## Density, volume per atom and formation energy for crystals that contain titanium

This memo covers 17 crystals that contain titanium. Their density, volume per atom and formation energy were calculated with the unnamed plane-wave code using rVV10, and the results are tabulated below. The mean atomic mass is derived from the formula, not from the calculations.

```
crystal               mean atomic mass (u)  density (g/cm³)  volume per atom (Å³)  formation energy (eV/atom)
MgTiSnTe4 (R3m)                      100.2              5.5                30.495                      -0.462
TiPdTe4 (P2/m)                       110.8              6.6                27.753                      -0.397
TiAl2GaSb2As2 (Pmm2)                  70.6              4.3                27.497                      -0.166
TiVTe4 (P2/m)                        101.5              6.2                27.241                      -0.444
TiSnSe4 (Pmn2_1)                      80.4              5.3                25.216                      -0.638
TiSnSe4 (P2/m)                        80.4              5.3                25.105                      -0.640
TiTeS (Cm)                            69.2              4.7                24.396                      -0.939
TiGaS2Br2 (Pmm2)                      56.9              4.0                23.841                      -1.130
TiSnPb2S6 (Fm-3m)                     77.3              5.4                23.757                      -0.541
HfTi2Se6 (P-31m)                      83.1              5.9                23.588                      -1.135
Ti3WTeSe5S2 (P3m1)                    76.2              5.7                22.378                      -0.851
HfTi2GeS8 (Pmm2)                      50.3              3.8                21.853                      -1.109
TiMoSe4 (P2/m)                        76.6              5.9                21.694                      -0.705
TiPt3Se4S4 (P2/m)                     89.8              7.1                20.917                      -0.553
Ti2TaS6 (C2/m)                        52.1              4.4                19.739                      -1.357
Ti3GeSnC3 (P3m1)                      46.4              4.8                16.209                      -0.046
Sr2TiSnO6 (P4/mmm)                    43.8              5.5                13.118                      -2.858
```

For volume per atom, the extremes are MgTiSnTe4 at 30.495 Å³ and Sr2TiSnO6 at 13.118 Å³, the former being the largest and the latter the smallest in the table. The data suggest that the mean atomic mass is generally higher for crystals with a larger volume per atom. This does not hold for every pair. TiAl2GaSb2As2 has the larger volume per atom (27.497 Å³ against 20.917 Å³ for TiPt3Se4S4), yet its mean atomic mass is lower: 70.6 u against 89.8 u. For the 5 entries that contain tellurium, the mean volume per atom is 26.453 Å³. The remaining entries have a mean of 21.878 Å³.